**Computed change in volume per atom, maximum atomic spin moment, substitution energy and gap between filled and empty levels of point defects in crystals that contain calcium**

The change in volume per atom, maximum atomic spin moment, substitution energy and gap between filled and empty levels in the following table were computed in the unnamed plane-wave code with r2SCAN+rVV10, for 7 point defects in crystals that contain calcium.

```
crystal,crystal structure,defect,change in volume (%),max. spin moment of an atom (μB),substitution energy (eV),gap between filled and empty levels (eV)
CaWO4,I4_1/a,"Sc-doped, cell of 48 atoms",-2.6,0.2,1.0,0.000
Ca2SnO4,Pbam,"V-doped, cell of 28 atoms",-2.2,0.8,-2.0,1.508
CaV2O5,Pmmn,"N-doped, cell of 32 atoms",-0.1,0.8,3.2,0.722
Ba2CaWO6,I4/m,"K-doped, cell of 30 atoms",0.2,0.1,4.8,0.000
Ca2SiO4,I4/mmm,"H-doped, cell of 35 atoms",1.0,0.1,7.1,0.317
CaAl2O4,P2_1/m,"Ti-doped, cell of 56 atoms",1.3,0.7,1.4,0.969
CaF2,fluorite,"Te-doped, cell of 24 atoms",4.9,0.6,10.4,1.756
```

Looking down the columns, the crystals with the larger change in volume per atom usually also have the higher substitution energy. Ti-doped CaAl2O4 and K-doped Ba2CaWO6 go against this. The change in volume per atom of Ti-doped CaAl2O4 is larger (1.3 % against 0.2 %), but its substitution energy is lower than that of K-doped Ba2CaWO6 (1.4 eV against 4.8 eV).

The energies refer to neutral defects, with the pure elements as the source and sink for atoms.